## Crystals of space group P312 that contain oxygen: mean nearest-neighbour distance, elastic constant C13, lattice parameter c and minimum optical phonon frequency

Here are 6 crystals of space group P312 that contain oxygen with their mean nearest-neighbour distance, elastic constant C13, lattice parameter c and minimum optical phonon frequency, all calculated with PET-MAD-S 1.6 in UPET 0.3.1.

```
crystal   mean nearest-neighbour distance (Å)  C13 (GPa)   c (Å)  min. optical phonon at Γ (cm⁻¹)
LiNiIO6                                  1.91       12.9  4.6874                           195.13
BaMoGeO6                                 1.99       56.6  5.6965                            34.89
MoGePbO6                                 1.97       58.1  5.3446                           -78.74
CaMoGeO6                                 1.95       61.4  4.9936                           -27.06
CaTiMoO6                                 1.97       62.6  4.9784                          -160.63
HfCdMoO6                                 1.98       73.5  4.7144                           -39.64
```

The minimum optical phonon frequency is highest for LiNiIO6, at 195.13 cm⁻¹, and lowest for CaTiMoO6, at -160.63 cm⁻¹. As a rule, though not a strict one, a crystal with a higher elastic constant C13 has a lower minimum optical phonon frequency. Compare CaMoGeO6 with MoGePbO6. The elastic constant C13 is 61.4 GPa for CaMoGeO6 and 58.1 GPa for MoGePbO6. The minimum optical phonon frequency is -27.06 cm⁻¹ and -78.74 cm⁻¹. So CaMoGeO6 has the higher elastic constant C13 and yet the higher minimum optical phonon frequency. In this table, a negative frequency stands for an imaginary one. Wherever a negative value shows up, the structure is not stable in this form. These calculations do not show whether all of these crystals can be made, and some of them exist only on paper.